### Maximum zone-centre phonon frequency without LO shift, density, minimum optical phonon frequency and Poisson's ratio of crystals that contain zirconium

Here you will find 8 crystals that contain zirconium, each with its maximum zone-centre phonon frequency without LO shift, density, minimum optical phonon frequency and Poisson's ratio as calculated in UPET at the PET-OMAD-S level.

\begin{tabular}{lrrrr}
\hline
crystal & max. phonon at Γ, no LO shift (cm⁻¹) & density (g/cm³) & min. optical phonon at Γ (cm⁻¹) & Poisson's ratio \\
\hline
MgZrGaRu (F-43m) & 277.6 & 7.18 & 118 & 0.371 \\
Zr3Au (Pm-3n) & 225.2 & 9.68 & 89 & 0.281 \\
Zr2HfCN2 (I4/mmm) & 583.6 & 9.29 & 150 & 0.242 \\
ZrTa3Al2C2 (P3m1) & 671.8 & 10.03 & 62 & 0.227 \\
Zr4AlIn (P-6m2) & 275.8 & 6.73 & 76 & 0.300 \\
ZrTa2C3 (I4/mmm) & 661.5 & 11.84 & 127 & 0.261 \\
ZrHfN2 (R-3m) & 558.6 & 10.67 & 146 & 0.263 \\
ZrSi2Ge3 (Cm) & 421.1 & 5.04 & 54 & 0.326 \\
\hline
\end{tabular}

- Looking at the Poisson's ratio, ZrTa3Al2C2 is at the low end of the table with 0.227 and MgZrGaRu at the high end with 0.371.
- As a rule, the maximum zone-centre phonon frequency without LO shift goes down as the Poisson's ratio goes up, though not in every case.
- MgZrGaRu and Zr3Au go against this: MgZrGaRu has a Poisson's ratio of 0.371 and Zr3Au one of 0.281, but the maximum zone-centre phonon frequency without LO shift is 277.6 cm⁻¹ for MgZrGaRu and 225.2 cm⁻¹ for Zr3Au, so that of MgZrGaRu is higher.
- For the 3 crystals that contain carbon, the mean Poisson's ratio is 0.243, while the other crystals average 0.308.